Computed ionisation energy, surface energy and mean nearest-neighbour distance for a set of films that contain germanium

Using VASP at the PBEsol level, we have calculated the ionisation energy, surface energy and mean nearest-neighbour distance of 19 films that contain germanium. The results are collected in the table below.

| crystal | crystal structure | film | ionisation energy (eV) | surface energy (J/m²) | mean nearest-neighbour distance (Å) |
|---|---|---|---|---|---|
| Ti2Pt2SiGe(11-20) | R3m | 8.3 Å | 4.28 | 2.2 | 2.47 |
| GeSnSb2Te5(010) | Cm | 6.1 Å | 4.38 | 0.2 | 2.78 |
| Ge2BiSbTe5(010) | Cm | 6.1 Å | 4.47 | 0.2 | 2.76 |
| Ti2CoAuGe2(100) | Pmn2_1 | 3.8 Å | 4.57 | 1.6 | 2.35 |
| SnGeSiC(11-20) | P3m1 | 7.4 Å | 4.60 | 0.9 | 2.05 |
| Ge4SnTe2S3(11-20) | R3m | 6.0 Å | 4.70 | 0.4 | 2.49 |
| GeSb2Se4(11-20) | R-3m | 7.6 Å | 4.80 | 0.1 | 2.51 |
| Tl2FeGeTe4(100) | I-42m | 8.2 Å | 4.84 | 0.2 | 2.78 |
| GeSnS2(010) | Cm | 3.9 Å | 4.90 | 0.2 | 2.49 |
| Ge2TeS(11-20) | R3m | 4.0 Å | 4.93 | 0.2 | 2.52 |
| ZnGeN2(010) | P2_1/c | 12.7 Å | 5.87 | 1.4 | 1.87 |
| Si2GeN4(010) | P2_1/m | 7.4 Å | 5.89 | 2.6 | 1.71 |
| MgGeO2(001) | Pnma | 5.0 Å | 5.98 | 0.5 | 1.88 |
| TiGeO4(100) | Pmn2_1 | 4.4 Å | 6.63 | 2.0 | 1.77 |
| SiGeN2O(010) | Cc | 11.3 Å | 6.64 | 1.9 | 1.69 |
| Ge2N2O(010) | Cc | 10.8 Å | 6.66 | 1.5 | 1.80 |
| GeO2(100) | P4_12_12 | 7.4 Å | 7.54 | 0.4 | 1.75 |
| HfGeO4(100) | Cmmm | 6.5 Å | 8.13 | 0.8 | 1.88 |
| SiGeO4(100) | Cmmm | 6.1 Å | 8.21 | 1.0 | 1.75 |

In broad terms, the mean nearest-neighbour distance tends to be smaller where the ionisation energy is higher. One exception is Tl2FeGeTe4(100) relative to Ti2Pt2SiGe(11-20). The ionisation energy is 4.84 eV for Tl2FeGeTe4(100) and 4.28 eV for Ti2Pt2SiGe(11-20), but the mean nearest-neighbour distance of Tl2FeGeTe4(100), 2.78 Å, is larger than the 2.47 Å of Ti2Pt2SiGe(11-20).